## Computed density and mean nearest-neighbour distance, crystals of two elements

Below are density and mean nearest-neighbour distance of 7 crystals of two elements. All values come from rMS-RPBEl calculations run in VASP.

```
crystal,structure,density (g/cm³),mean nearest-neighbour distance (Å)
Be2Ge,antifluorite,3.84,2.334
HfS2,Pca2_1,6.76,2.525
InCu2,cubic Laves,9.09,2.644
Cu2Ag,cubic Laves,9.59,2.572
PtGe2,fluorite,10.44,2.601
HgO,rock salt,12.11,2.458
Cu2Pt,cubic Laves,14.26,2.503
```

InCu2 has the largest mean nearest-neighbour distance (2.644 Å), Be2Ge the smallest (2.334 Å). The density and the mean nearest-neighbour distance show no clear relation in this table.